# Table: density of states near the Fermi level and change in volume per atom of sulfur-doped crystals

This entry records the density of states near the Fermi level and change in volume per atom of 9 sulfur-doped crystals. The values came from r2SCAN calculations run in VASP 6.6.1.

```
crystal   crystal structure                     defect  DOS within 0.4 eV of the Fermi level (states/eV per atom)  change in volume (%)
In3As2N                P3m1  S-doped, cell of 24 atoms                                                      0.094                  4.83
Ga2AsN                  R3m  S-doped, cell of 28 atoms                                                      0.098                  4.99
Y4HfN5                 I4/m  S-doped, cell of 30 atoms                                                      0.163                  3.11
Zr3HfCN3                R3m  S-doped, cell of 32 atoms                                                      0.255                  3.02
Hf3CN2                 P2/m  S-doped, cell of 24 atoms                                                      0.256                  3.79
MoB2                 P6/mmm  S-doped, cell of 24 atoms                                                      0.275                 15.11
Hf4CN3                Pm-3m  S-doped, cell of 32 atoms                                                      0.290                  2.62
TiMoP2                 Imm2  S-doped, cell of 36 atoms                                                      0.300                 -0.04
Zr2AlC             P6_3/mmc  S-doped, cell of 32 atoms                                                      0.370                  1.43
```

Crystals with a higher density of states near the Fermi level mostly had a smaller change in volume per atom. Against this tendency, the change in volume per atom of S-doped MoB2 (15.11 %) was larger than that of S-doped Y4HfN5 (3.11 %), even though S-doped MoB2 had the higher density of states near the Fermi level (0.275 states/eV per atom against 0.163 states/eV per atom).